Using GPAW at the revPBE level, we obtain the density of states near the Fermi level and work function for 18 films with (010) faces. The table below summarizes them. The crystal structures used here come from an earlier relaxation with PBEsol.

```
crystal        crystal structure    film  DOS within 0.2 eV of the Fermi level (states/eV per atom)  work function (eV)
TiIrO4(010)                 Cmmm   6.5 Å                                                       0.62                5.95
CoB4(010)                   Pnnm  10.6 Å                                                       0.39                5.37
MoP2(010)                 Cmc2_1   5.6 Å                                                       0.58                4.82
NaO2(010)                   Pnnm  13.9 Å                                                       1.13                4.64
Pt2SiGe(010)              P2_1/m   7.3 Å                                                       0.38                4.62
TiPdSi2(010)              Pmc2_1   9.5 Å                                                       0.54                4.58
AgAu(010)                   Pmmn   6.1 Å                                                       0.35                4.47
NbW2Mo(010)                 Cmm2   4.5 Å                                                       0.86                4.40
ZrTiSi4(010)                Amm2   5.4 Å                                                       0.79                4.25
TiTaAl4(010)                Amm2   7.8 Å                                                       0.50                4.24
TaWSi4(010)                 Cmmm  15.9 Å                                                       0.35                4.20
Si2GeSn(010)                  Cm   5.1 Å                                                       0.46                4.04
HfTiSi2(010)              Pmc2_1   5.1 Å                                                       1.04                4.01
AuPdSn8(010)                C222  11.5 Å                                                       0.44                3.92
TiPtSi2(010)              Pmn2_1  11.2 Å                                                       0.74                3.82
Ti2SiGe(010)                C2/m   3.6 Å                                                       1.30                3.68
ZrTiSiGe(010)             P2_1/m   7.4 Å                                                       0.64                3.58
ZrNiSi2(010)              Pmn2_1  11.3 Å                                                       0.50                3.11
```

Across the table, the density of states near the Fermi level and the work function vary without a recognizable pattern.